### Band gaps for a set of crystals that contain lead

MS2 calculations performed in VASP provide the band gaps of the 12 crystals that contain lead collected here. The crystal structures used here had previously been relaxed with PBEsol. No calculation is needed for the mean atomic mass, which follows from the composition given by the formula.

| crystal | structure | band gap (eV) | mean atomic mass (u) |
|---|---|---|---|
| Au2SnPbTe4 | I-4 | 0.00 | 153.78 |
| Cs2PbI5Br | I4mm | 0.00 | 131.94 |
| LaPt2GePb | Pmm2 | 0.00 | 161.78 |
| SnPb4Se5 | I4/mmm | 0.00 | 134.24 |
| Pb6C5 | C2/m | 0.00 | 118.48 |
| Pb5SeS4 | R-3m | 0.36 | 124.32 |
| BaSr2Sn4PbO12 | P4/mmm | 1.69 | 59.33 |
| LaNbPb2O6 | Pmm2 | 1.85 | 74.22 |
| BaTi2PbO6 | Pmm2 | 2.30 | 53.63 |
| ZrHfPb2O6 | Amm2 | 2.66 | 78.01 |
| BaZr2PbO6 | Pmm2 | 3.66 | 62.30 |
| BaHf2PbO6 | Pmm2 | 3.68 | 79.75 |

For BaTi2PbO6 2.30 eV, BaZr2PbO6 3.66 eV, BaHf2PbO6 3.68 eV, where only one element changes down a group, each step brings a rise in the band gap. A higher mean atomic mass is, for most entries, accompanied by a smaller band gap.

Compared with BaSr2Sn4PbO12, BaHf2PbO6 combines a higher mean atomic mass (79.75 u versus 59.33 u) with a larger band gap (3.68 eV versus 1.69 eV), contrary to the tendency stated above. The comparison of BaZr2PbO6 with BaTi2PbO6 also departs from the trend. Although the mean atomic mass of BaZr2PbO6 is higher (62.30 u compared with 53.63 u), its band gap of 3.66 eV is larger than the 2.30 eV found for BaTi2PbO6. Averaged over the 6 crystals that contain oxygen, the band gap is 2.64 eV. For the remaining crystals the mean is 0.06 eV.